Table of shear modulus, bulk modulus and longitudinal speed of sound for crystals of 5 elements

This table summarises the shear modulus, bulk modulus and longitudinal speed of sound of 9 crystals of 5 elements. Each value comes from a SevenNet-l3i5 calculation run in SevenNet. Whether each of these crystals can be made is not something this type of calculation can establish, and some exist only on paper.

```
crystal        structure  shear modulus (GPa)  bulk modulus (GPa)  longitudinal speed of sound (km/s)
Ba2Ti4SnPbO12       Amm2                 36.6                  64                               4.511
Ga4In2Sb3As2P         Pm                 21.8                  46                               3.802
Mg2ZnSi2GeP6          Cm                 18.0                  57                               5.432
TaWMo2As2P2           Pm                 68.0                 162                               5.018
Ba4ZrTiSn2O12     I4/mmm                 91.6                 148                               6.475
ZrHfTiGeO8           I-4                 40.8                 205                               6.256
MgZnGeSnO6            R3                 57.5                 134                               6.109
Ga4In4SbAs6P          Pm                 24.6                  50                               4.019
YScAlBiO6             R3                 58.7                 143                               6.042
```

Ba4ZrTiSn2O12 tops the table for longitudinal speed of sound with 6.475 km/s, while Ga4In2Sb3As2P comes last with 3.802 km/s. The bulk modulus and the longitudinal speed of sound broadly move together: crystals with a higher bulk modulus mostly show a higher longitudinal speed of sound. TaWMo2As2P2 and MgZnGeSnO6 go against this tendency. TaWMo2As2P2 has the higher bulk modulus (162 GPa against 134 GPa), yet its longitudinal speed of sound is lower (5.018 km/s against 6.109 km/s).